# Maximum atomic spin moment and gap between filled and empty levels, computed for fluorine-doped crystals

So what's in the table: 8 fluorine-doped crystals, with maximum atomic spin moment and gap between filled and empty levels for each, worked out using HSE06 in the unnamed code. All structures had already been relaxed with r2SCAN before these calculations.

| crystal | crystal structure | defect | max. spin moment of an atom (μB) | gap between filled and empty levels (eV) |
|---|---|---|---|---|
| LiLa2FeO6 | R-3 | F-doped, cell of 40 atoms | 2.7 | 1.8 |
| Ni2SiO4 | spinel | F-doped, cell of 28 atoms | 1.8 | 2.1 |
| TiNiO3 | R-3 | F-doped, cell of 40 atoms | 1.7 | 0.5 |
| VS2O8 | R3 | F-doped, cell of 33 atoms | 1.5 | 1.7 |
| CuPb2TeO6 | I4/m | F-doped, cell of 50 atoms | 0.8 | 0.1 |
| Y2Ti2O7 | Fd-3m | F-doped, cell of 44 atoms | 0.3 | 1.2 |
| MgSc2GeO6 | P2_1/c | F-doped, cell of 40 atoms | 0.1 | 1.6 |
| ThO2 | fluorite | F-doped, cell of 24 atoms | 0.0 | 0.0 |

In most cases, a crystal with a larger gap between filled and empty levels also has a larger maximum atomic spin moment. F-doped MgSc2GeO6 and F-doped TiNiO3 don't follow the trend. The gap between filled and empty levels of F-doped MgSc2GeO6 is 1.6 eV, that of F-doped TiNiO3 0.5 eV, yet F-doped MgSc2GeO6 has the smaller maximum atomic spin moment: 0.1 μB against 1.7 μB.